A table of point defects in crystals that contain oxygen with their distance to the site's neighbours, change in volume per atom, gap between filled and empty levels and maximum atomic spin moment

The values in the table were not taken from experiment but calculated with PBEsol in the unnamed code: they gave the distance to the site's neighbours, change in volume per atom, gap between filled and empty levels and maximum atomic spin moment of 11 point defects in crystals that contain oxygen.

```
crystal    crystal structure                                                             defect  mean distance to neighbours (Å)  change in volume (%)  gap between filled and empty levels (eV)  max. spin moment of an atom (μB)
TiO2                I4_1/amd                                         As-doped, cell of 30 atoms                           2.4343                 5.575                                     0.371                               0.3
ZrO2                  Pca2_1                                                             25% Cd                           2.3074                 4.157                                     0.000                               0.5
ThO2                  I4/mmm  Cl-doped, −2% biaxial strain in the (001) plane, cell of 24 atoms                           2.5586                 2.385                                     0.000                               0.0
Lu4S5O                    C2                                                             20% As                           2.8420                 2.246                                     0.000                               0.3
LaVO4                 P2_1/c                                          W-doped, cell of 24 atoms                           1.8207                 1.222                                     0.120                               0.5
Sr2TaGaO6               I4/m                                          N-doped, cell of 30 atoms                           1.9838                 0.727                                     0.000                               0.5
Y2Sc4O9                   R3                                                            11.1% N                           2.3516                 0.651                                     0.826                               0.6
Ni2SiO4               spinel                                          P-doped, cell of 56 atoms                           1.5636                 0.172                                     0.000                               1.6
TaNbO5                    Pm                                          N-doped, cell of 28 atoms                           1.9803                 0.004                                     0.567                               0.6
Y2Si2O7               P2_1/m                                          B-doped, cell of 44 atoms                           1.4770                -1.089                                     0.371                               0.3
AuPO4                   C2/c                                         Ge-doped, cell of 36 atoms                           1.8089                -2.288                                     0.154                               0.5
```

In this set, the distance to the site's neighbours ranged from 1.4770 Å for B-doped Y2Si2O7 to 2.8420 Å for Lu4S5O with 20% As. As a rule, though not without exceptions, the crystals with the larger distance to the site's neighbours were also those with the larger change in volume per atom. This did not hold for Lu4S5O with 20% As and As-doped TiO2. Although the distance to the site's neighbours was larger for Lu4S5O with 20% As (2.8420 Å) than for As-doped TiO2 (2.4343 Å), the change in volume per atom of Lu4S5O with 20% As (2.246 %) was smaller than that of As-doped TiO2 (5.575 %).